This update covers 13 films with (110) faces, with the electron affinity and band gap of each calculated with PBE0@PBE in GPAW. The crystal structures were relaxed beforehand with PBE.

| crystal | crystal structure | film | electron affinity (eV) | band gap (eV) |
|---|---|---|---|---|
| CdS(110) | zinc blende | 6.3 Å | 3.6 | 3.33 |
| Na2HgO2(110) | I4/mmm | 7.4 Å | 2.3 | 4.25 |
| SrCO3(110) | Pnma | 11.2 Å | 1.5 | 5.91 |
| SiGe(110) | zinc blende | 6.0 Å, H-capped | 2.6 | 2.92 |
| MgO(110) | rock salt | 7.5 Å | 2.2 | 4.18 |
| AlN(110) | zinc blende | 7.8 Å | 2.6 | 4.24 |
| LiZnP(110) | half-Heusler | 18.3 Å | 2.4 | 2.61 |
| AgGaS2(110) | I-42d | 4.1 Å | 3.3 | 4.28 |
| AlAs(110) | zinc blende | 6.1 Å | 4.6 | 1.58 |
| GaP(110) | zinc blende | 9.7 Å | 3.8 | 2.33 |
| NaCl(110) | rock salt | 14.1 Å | 1.3 | 6.35 |
| GaAs(110) | zinc blende | 12.2 Å | 3.5 | 2.09 |
| NaH(110) | rock salt | 5.1 Å | 1.1 | 3.89 |

The electron affinity ranges from 1.1 eV for NaH(110) up to 4.6 eV for AlAs(110). As a rough rule here, the larger the band gap, the smaller the electron affinity.

Compare AgGaS2(110) with NaH(110). The band gap is larger for AgGaS2(110) (4.28 eV against 3.89 eV), but the electron affinity of AgGaS2(110) is larger (3.3 eV against 1.1 eV). For the 3 crystals that contain sodium, the electron affinity comes to 1.6 eV on average, against 3.0 eV for the remaining ones.